# Crystals that contain cobalt: Young's modulus and volume per atom

The table lists Young's modulus and volume per atom for 13 crystals that contain cobalt. All values were calculated with PET-OMat-S in UPET 0.3.1.

| crystal | structure | Young's modulus (GPa) | volume per atom (Å³) |
|---|---|---|---|
| HfCoSi | half-Heusler | 150.1 | 16.11 |
| TaAl10Co | R-3 | 137.8 | 15.49 |
| CoPd3Si2Ge2 | P4mm | 140.2 | 14.47 |
| TiCoPtMo | F-43m | 152.1 | 14.20 |
| Fe2Co3Au3 | Pmmm | 163.7 | 13.88 |
| MgCdCo2O4 | Pm | 79.2 | 13.36 |
| MnCrCoRh | P4/nmm | 193.3 | 12.87 |
| MnCo2Pt | P4mm | 203.5 | 12.65 |
| Co3SiGe | P3m1 | 159.9 | 12.45 |
| CoNi2Cu3P3 | Amm2 | 99.3 | 11.79 |
| AlCo3 | Cu3Au type | 119.6 | 11.39 |
| Co3Ni2 | C2/m | 242.7 | 10.80 |
| Fe7Co | Pmmm | 136.9 | 10.63 |

Co3Ni2 has the highest Young's modulus in the table, 242.7 GPa. The lowest Young's modulus belongs to MgCdCo2O4, with 79.2 GPa. Here the Young's modulus says little about the volume per atom. No clear trend is seen. TaAl10Co and Fe7Co almost match in Young's modulus (137.8 GPa, 136.9 GPa). In volume per atom they differ clearly (15.49 Å³, 10.63 Å³). Some of these crystals exist only on paper. Calculations of this kind cannot tell which ones can be made.